**Point defects in crystals that contain magnesium compared by change in volume per atom and distance to the site's neighbours**

For 16 point defects in crystals that contain magnesium, the table gives the change in volume per atom and distance to the site's neighbours as calculated with PBE in VASP.

| crystal | crystal structure | defect | change in volume (%) | mean distance to neighbours (Å) |
|---|---|---|---|---|
| MgCd2Te2S | Imm2 | 10% Al, +2% biaxial strain in the (100) plane | -0.7 | 2.520 |
| BaMgCl2F2 | Cm | O-doped, cell of 24 atoms | -0.2 | 2.032 |
| MgVAs2 | P6_3/mmc | Ga-doped, cell of 32 atoms | -0.2 | 2.743 |
| MgAl | R-3m | Ge-doped, cell of 32 atoms | 0.0 | 3.036 |
| Mg3Zn2O5 | R-3m | Cu-doped, cell of 40 atoms | 0.1 | 2.160 |
| MgSiO3 | C2/m | Li-doped, cell of 30 atoms | 0.3 | 2.147 |
| Mg3ZnO4 | Pm-3m | 12.5% N | 0.6 | 2.124 |
| Mg5ZnO6 | P2/m | 8.33% N | 0.7 | 2.136 |
| MgPtO2 | R-3m | Al-doped, cell of 28 atoms | 1.7 | 1.738 |
| MgZn3S4 | Pmm2 | 25% P, +3% biaxial strain in the (001) plane | 2.0 | 2.478 |
| MgZn2CdO4 | Pm | In-doped, cell of 32 atoms | 2.5 | 2.131 |
| Mg3ZnF8 | Pmmm | Ag-doped, cell of 36 atoms | 2.7 | 2.212 |
| MgSnB2O6 | R-3 | 12.5% Si | 2.7 | 1.617 |
| MgZnO2 | P3m1 | In-doped, cell of 32 atoms | 2.8 | 2.127 |
| Mg2ZnCdO4 | R3m | Bi-doped, cell of 32 atoms | 2.9 | 2.426 |
| Ba4MgZnAs4 | I222 | 25% Cs | 3.7 | 3.583 |

The distance to the site's neighbours does not follow the change in volume per atom in any clear way across these crystals.